# Computed minimum direct gaps for crystals that contain germanium

For 9 crystals that contain germanium, we calculated the minimum direct gaps with WC in ABINIT 10.8.3, and the results are collected in the table below. Prior to these calculations, all structures were relaxed with r2SCAN. Mean atomic masses were taken from the formulas and are not results of the calculations.

```
crystal         structure  mean atomic mass (u)  minimum direct gap (eV)
SiGeO4               Cmmm                  27.5                    3.124
Si7Ge               P-43m                  33.7                    0.292
Si3Ge              Pmc2_1                  39.2                    0.312
GeC                  P3m1                  42.3                    3.099
GeO2               P6_222                  34.9                    3.355
HfGeO3   cubic perovskite                  59.8                    1.835
GeS              wurtzite                  52.3                    1.508
MgGeN2               P3m1                  31.2                    0.272
Hf2GeN4             P-3m1                  69.4                    0.649
```

At 3.355 eV, the minimum direct gap of GeO2 is the largest in the table. That of MgGeN2, 0.272 eV, is the smallest. Within this set, the mean atomic mass shows no evident dependence on the minimum direct gap.